Computed outward shift of the neighbours, maximum shift of a host atom, defect formation energy and density of states near the Fermi level for point defects in crystals that contain phosphorus

This table gives calculated outward shift of the neighbours, maximum shift of a host atom, defect formation energy and density of states near the Fermi level for 16 point defects in crystals that contain phosphorus. The calculations used r2SCAN and were run in the unnamed plane-wave code.

| crystal | crystal structure | defect | mean outward shift of neighbours (Å) | max. shift of a host atom (Å) | defect formation energy (eV) | DOS within 0.4 eV of the Fermi level (states/eV per atom) |
|---|---|---|---|---|---|---|
| TiZn3AgP4 | P-43m | Ti-on-P antisite, cell of 36 atoms | 0.4 | 2.157 | −2.778 | 0.15 |
| In4SbPN2 | Cm | N vacancy (site 1 of 2), cell of 31 atoms | −0.2 | 1.620 | −1.148 | 0.15 |
| GaNi7P2 | I4/mmm | Ni vacancy (12-fold site), cell of 49 atoms | 0.0 | 0.034 | 0.932 | 0.51 |
| AlP | NiAs type | Al vacancy, cell of 71 atoms | 0.1 | 0.253 | 1.828 | 0.24 |
| Ta2AsP | Imm2 | Ta vacancy (next to 4 As and 2 P), cell of 35 atoms | −0.1 | 0.072 | 3.719 | 0.33 |
| ScAl2GaP4 | P4/mmm | P vacancy (next to 4 Al, 1 Ga and 1 Sc), +3% biaxial strain in the (001) plane, cell of 31 atoms | 0.2 | 0.222 | 1.071 | 0.20 |
| CaCuP | P6_3/mmc | Ca vacancy, cell of 23 atoms | 0.0 | 0.076 | 3.662 | 0.20 |
| LiNiP2O7 | C2 | O vacancy (site 3 of 4), cell of 32 atoms | 0.9 | 0.925 | 1.006 | 0.15 |
| TaNb3AsP3 | Cm | P-on-Nb antisite (site 1 of 3), cell of 24 atoms | 0.0 | 0.113 | 4.356 | 0.36 |
| In4As2PN | R3m | P vacancy, cell of 31 atoms | −0.1 | 0.666 | 2.248 | 0.12 |
| Ta2WMoP4 | Amm2 | Ta vacancy (site 2 of 2), cell of 23 atoms | −0.1 | 0.091 | 3.483 | 0.35 |
| Ba3Zn2Au2P4 | P-3m1 | P-on-Au antisite, cell of 33 atoms | 0.1 | 0.098 | 1.204 | 0.16 |
| TaNbAsP | Imm2 | P vacancy, cell of 35 atoms | 0.0 | 0.060 | 4.671 | 0.28 |
| SrCaCu2P2 | P-3m1 | Cu vacancy, cell of 23 atoms | 0.0 | 0.103 | 0.613 | 0.16 |
| InBP2 | P3m1 | B-on-P antisite (3-fold site), cell of 36 atoms | −0.2 | 0.341 | 1.994 | 0.13 |
| AlB2AsP2 | Cm | B vacancy (next to 4 P), +3% biaxial strain in the (10-10) plane, cell of 23 atoms | 0.1 | 0.137 | 2.376 | 0.25 |

As a rule, a larger maximum shift of a host atom comes with a lower density of states near the Fermi level here, with some exceptions. The P-on-Nb antisite in TaNb3AsP3 and the Ca vacancy in CaCuP are an exception. The P-on-Nb antisite in TaNb3AsP3 has a larger maximum shift of a host atom than the Ca vacancy in CaCuP (0.113 Å and 0.076 Å), but a higher density of states near the Fermi level (0.36 states/eV per atom and 0.20 states/eV per atom). Averaged over the 4 crystals that contain tantalum, the density of states near the Fermi level is 0.33 states/eV per atom. For the others it is 0.20 states/eV per atom. Of all entries, the Ni vacancy in GaNi7P2 has the highest density of states near the Fermi level (0.51 states/eV per atom) and the P vacancy in In4As2PN the lowest density of states near the Fermi level (0.12 states/eV per atom).

We consider neutral defects only. Atoms removed or added are exchanged with the pure elements.